### Crystals of three elements, calculated maximum zone-centre phonon frequency without LO shift, minimum optical phonon frequency, density and volume per atom

For 11 crystals of three elements, the maximum zone-centre phonon frequency without LO shift, minimum optical phonon frequency, density and volume per atom below were calculated with PBE+D3 using GPAW 26.7.0.

| crystal | structure | max. phonon at Γ, no LO shift (cm⁻¹) | min. optical phonon at Γ (cm⁻¹) | density (g/cm³) | volume per atom (Å³) |
|---|---|---|---|---|---|
| HgCdTe2 | P-4m2 | 147.5 | 18.6 | 6.8 | 34.710 |
| ZnCdTe2 | P3m1 | 173.4 | 30.4 | 5.7 | 31.263 |
| Li2InPb | Heusler | 272.7 | 71.2 | 6.9 | 20.221 |
| In2SbP | P-4m2 | 274.7 | 47.0 | 5.3 | 30.219 |
| Li2CdPb | Heusler | 279.9 | 67.9 | 7.1 | 19.412 |
| Ga4Te3S | P3m1 | 291.4 | 17.2 | 5.0 | 28.751 |
| In2AsP | P-4m2 | 294.0 | 54.3 | 5.1 | 27.177 |
| CdZnS2 | P-4m2 | 307.7 | 69.8 | 4.5 | 22.086 |
| SiGeSn2 | P-4m2 | 317.8 | 57.6 | 4.9 | 28.500 |
| GeSeS | P3m1 | 348.7 | 137.2 | 4.7 | 21.622 |
| GaAlAs2 | P3m1 | 353.0 | 60.6 | 4.4 | 23.340 |

Of these crystals, Li2CdPb has the highest density, at 7.1 g/cm³, and GaAlAs2 the lowest density, at 4.4 g/cm³. The density mostly falls as the maximum zone-centre phonon frequency without LO shift rises, being lower in crystals whose maximum zone-centre phonon frequency without LO shift is higher. Li2CdPb and ZnCdTe2 run against the tendency. Li2CdPb has the higher maximum zone-centre phonon frequency without LO shift, 279.9 cm⁻¹ against 173.4 cm⁻¹, yet the higher density, 7.1 g/cm³ against 5.7 g/cm³. With almost equal maximum zone-centre phonon frequency without LO shift, 272.7 cm⁻¹ for Li2InPb and 274.7 cm⁻¹ for In2SbP, the two differ clearly in density: 6.9 g/cm³ against 5.3 g/cm³. Averaged over the 3 crystals that contain sulfur, the density is 4.7 g/cm³. Over the others it is 5.8 g/cm³.